### Comparing outward shift of the neighbours, gap between filled and empty levels and defect formation energy across point defects in crystals that contain selenium

Below, the table shows the outward shift of the neighbours, gap between filled and empty levels and defect formation energy of 14 point defects in crystals that contain selenium, as we calculate them with rVV10 in the unnamed plane-wave code.

<table>
<tr><th>crystal</th><th>crystal structure</th><th>defect</th><th>mean outward shift of neighbours (Å)</th><th>gap between filled and empty levels (eV)</th><th>defect formation energy (eV)</th></tr>
<tr><td>Zr2Hf3SeS9</td><td>Cm</td><td>Hf vacancy (next to 5 S and 1 Se), cell of 29 atoms</td><td>0.0</td><td>0.976</td><td>6.5</td></tr>
<tr><td>W2TeSe3</td><td>Imm2</td><td>Te-on-W antisite (site 2 of 3), cell of 24 atoms</td><td>0.3</td><td>0.000</td><td>3.8</td></tr>
<tr><td>WMoSe4</td><td>Pmma</td><td>Se vacancy (next to 1 Mo and 2 W), cell of 23 atoms</td><td>−0.1</td><td>0.457</td><td>2.9</td></tr>
<tr><td>Mo4Te7Se</td><td>Cm</td><td>Mo vacancy (site 4 of 4), cell of 23 atoms</td><td>0.0</td><td>0.000</td><td>2.8</td></tr>
<tr><td>W3MoTe4Se4</td><td>Pm</td><td>Te vacancy (site 2 of 4), cell of 23 atoms</td><td>−0.1</td><td>0.000</td><td>2.5</td></tr>
<tr><td>W4Te7Se</td><td>P3m1</td><td>W vacancy (site 4 of 4), cell of 35 atoms</td><td>0.0</td><td>0.000</td><td>2.5</td></tr>
<tr><td>GaIn3Se3S</td><td>P3m1</td><td>S vacancy, cell of 31 atoms</td><td>−0.2</td><td>0.308</td><td>2.5</td></tr>
<tr><td>Ge4Se3S</td><td>Pm</td><td>Ge-on-S antisite, cell of 32 atoms</td><td>0.2</td><td>0.299</td><td>2.4</td></tr>
<tr><td>Ge3SnSe2S2</td><td>Pm</td><td>Ge-on-Se antisite (site 1 of 3), cell of 32 atoms</td><td>0.0</td><td>0.017</td><td>2.2</td></tr>
<tr><td>In3GeSbSe7</td><td>P3m1</td><td>Se vacancy (site 4 of 7), cell of 35 atoms</td><td>0.2</td><td>0.000</td><td>1.7</td></tr>
<tr><td>GeSb2Se4</td><td>R3m</td><td>Ge vacancy, cell of 27 atoms</td><td>0.0</td><td>0.000</td><td>1.6</td></tr>
<tr><td>Bi4Te3Se3</td><td>R3m</td><td>Te-on-Bi antisite (site 3 of 4), cell of 30 atoms</td><td>0.0</td><td>0.000</td><td>1.2</td></tr>
<tr><td>WMoTe2Se2</td><td>P3m1</td><td>Te-on-Se antisite (site 1 of 4), cell of 48 atoms</td><td>0.1</td><td>0.294</td><td>0.7</td></tr>
<tr><td>AlGa7Se5S3</td><td>P3m1</td><td>S-on-Se antisite (site 5 of 5), cell of 48 atoms</td><td>−0.1</td><td>0.715</td><td>−0.4</td></tr>
</table>

For this set of crystals, knowing the gap between filled and empty levels tells us little about the defect formation energy. The Hf vacancy in Zr2Hf3SeS9 has the highest defect formation energy in the table (6.5 eV), and the S-on-Se antisite in AlGa7Se5S3 has the lowest defect formation energy (−0.4 eV). All defects here are neutral. Their energies refer to atoms exchanged with the pure elements.